### Crystals that contain zinc: calculated volume per atom, minimum direct gap and density

The following values of volume per atom, minimum direct gap and density were obtained from MS2 calculations in GPAW 26.7.0 for 10 crystals that contain zinc. The mean atomic mass is not a result of the calculations, but follows directly from the formula.

```
crystal      structure  volume per atom (Å³)  minimum direct gap (eV)  density (g/cm³)  mean atomic mass (u)
ZnTe       zinc blende                27.871                     1.61            5.749                 96.49
Zn3Te2Se          P3m1                26.088                     0.95            5.626                 88.39
ZnSe       zinc blende                22.594                     1.68            5.305                 72.18
ZnSe          wurtzite                22.586                     1.73            5.306                 72.18
Zn4TeSeS2           Cm                22.303                     1.28            4.953                 66.53
ZnIn2S4         spinel                21.399                     1.92            4.692                 60.47
ZnS        zinc blende                19.627                     2.48            4.122                 48.72
ZnSO4              I-4                14.925                     5.59            2.994                 26.91
ZnO           wurtzite                11.899                     0.73            5.679                 40.69
ZnO        zinc blende                11.884                     0.62            5.685                 40.69
```

The volume per atom ranges from 11.884 Å³ for ZnO (zinc blende) to 27.871 Å³ for ZnTe. In most cases, the crystals with a larger volume per atom are also those with a higher mean atomic mass. The tendency does not hold for every pair. For ZnSO4, the volume per atom is larger than for ZnO (zinc blende) (14.925 Å³ and 11.884 Å³), but the mean atomic mass is lower (26.91 u and 40.69 u). The 3 crystals that contain oxygen have a mean volume per atom of 12.903 Å³, while the others have a mean of 23.210 Å³. For ZnO (zinc blende) 11.884 Å³, ZnS 19.627 Å³, ZnSe (zinc blende) 22.594 Å³, ZnTe 27.871 Å³, where one element is replaced by the next one down its group, the volume per atom increases at each step.